# Crystals that contain sulfur: minimum direct gaps from calculation

This table reports the minimum direct gaps of 10 crystals that contain sulfur, calculated with optB86b-vdW using VASP. Prior to computing the properties, each structure was relaxed with PBEsol. Mean atomic masses were obtained from the formulas and are not outputs of the calculations.

```
crystal   structure  minimum direct gap (eV)  mean atomic mass (u)
Ge2TeS          R3m                    0.385                 76.23
ZnCo2S4      spinel                    0.740                 44.50
LiAgS2         Pnnm                    0.838                 44.73
LiCuS2         Pnnm                    0.840                 33.65
Zn2TeS        P-4m2                    0.927                 72.60
HgS          P3_221                    1.082                116.33
LiAuS2         Pnnm                    1.375                 67.01
MgCd2S3        P3m1                    1.555                 57.55
GeSnSeS3         P1                    1.748                 61.08
AlInS3          R3c                    1.794                 47.60
```

Within this set, the minimum direct gap does not follow the mean atomic mass in any obvious way. The smallest minimum direct gap is found for Ge2TeS (0.385 eV), the largest minimum direct gap for AlInS3 (1.794 eV).